## The lattice parameter a and formation energy of crystals of space group P3m1 that contain arsenic

The values in the table come from WC calculations in SIESTA and give the lattice parameter a and formation energy of 11 crystals of space group P3m1 that contain arsenic.

```
crystal      a (Å)  formation energy (eV/atom)
AlGaAsN      3.545                     -0.4646
Al2GaAs2N    3.729                     -0.3811
GaInAsN      3.784                     -0.1878
Al2Ga3InAs6  4.073                     -0.3364
GaIn2AsP2    4.128                     -0.2227
AlGa2SbAs2   4.153                     -0.2381
Ga2SbAs      4.186                     -0.1902
Al2SbAs      4.197                     -0.2723
Ga5InSb3As3  4.228                     -0.1638
Ga5InBi3As3  4.304                     -0.0495
In6Sb4AsP    4.512                     -0.0868
```

The lattice parameter a and the formation energy largely go together: a larger lattice parameter a usually comes with a higher formation energy. The tendency does not hold for Al2SbAs and GaInAsN. With 4.197 Å against 3.784 Å, Al2SbAs has the larger lattice parameter a, yet its formation energy is lower: -0.2723 eV/atom against -0.1878 eV/atom. In6Sb4AsP has the largest lattice parameter a in the table, 4.512 Å, and AlGaAsN has the smallest, 3.545 Å.